For 15 point defects in crystals that contain oxygen, the defect formation energy and gap between filled and empty levels were computed with the unnamed plane-wave code using r2SCAN. The values are collected in the table below.

<table>
<tr><th>crystal</th><th>crystal structure</th><th>defect</th><th>defect formation energy (eV)</th><th>gap between filled and empty levels (eV)</th></tr>
<tr><td>BaAl2B2O7</td><td>R32</td><td>Ba vacancy, cell of 47 atoms</td><td>11.215</td><td>0.00</td></tr>
<tr><td>AlGa3O6</td><td>R3</td><td>O vacancy (site 2 of 2), cell of 39 atoms</td><td>5.713</td><td>3.12</td></tr>
<tr><td>ZrHfO4</td><td>Pmmn</td><td>Hf-on-Zr antisite, cell of 48 atoms</td><td>-0.102</td><td>4.82</td></tr>
<tr><td>AlGa2InO6</td><td>R3</td><td>O vacancy (site 1 of 2), cell of 39 atoms</td><td>4.543</td><td>2.59</td></tr>
<tr><td>InBO3</td><td>R-3c</td><td>H interstitial, cell of 41 atoms</td><td>2.482</td><td>0.00</td></tr>
<tr><td>MgZnO2</td><td>P-4m2</td><td>Mg vacancy, cell of 63 atoms</td><td>8.979</td><td>0.00</td></tr>
<tr><td>Cu3AgO2</td><td>R-3m</td><td>Ag vacancy, cell of 23 atoms</td><td>0.640</td><td>0.00</td></tr>
<tr><td>In2O3</td><td>R-3c</td><td>H interstitial, cell of 41 atoms</td><td>0.998</td><td>0.00</td></tr>
<tr><td>CsAgO</td><td>I4/mmm</td><td>H interstitial, cell of 37 atoms</td><td>0.952</td><td>0.00</td></tr>
<tr><td>Zn3CdO4</td><td>P3m1</td><td>Zn-on-Cd antisite (site 2 of 2), cell of 48 atoms</td><td>-1.201</td><td>0.59</td></tr>
<tr><td>ZrO2</td><td>P4_2/nmc</td><td>O vacancy, cell of 47 atoms</td><td>0.604</td><td>1.43</td></tr>
<tr><td>La5YO9</td><td>Cm</td><td>La vacancy (site 1 of 5), cell of 44 atoms</td><td>13.384</td><td>0.07</td></tr>
<tr><td>Sr3GeO5</td><td>P-43m</td><td>Sr vacancy, cell of 35 atoms</td><td>7.805</td><td>0.28</td></tr>
<tr><td>NaTi2BiO6</td><td>R3</td><td>Bi-on-Ti antisite (6-fold site), cell of 40 atoms</td><td>8.220</td><td>0.25</td></tr>
<tr><td>GaBO3</td><td>R-3c</td><td>H interstitial, cell of 41 atoms</td><td>3.755</td><td>0.00</td></tr>
</table>

The defect formation energy gives little indication of the gap between filled and empty levels here.

Here the defects carry no charge, and the energies assume that atoms are exchanged with the pure elements.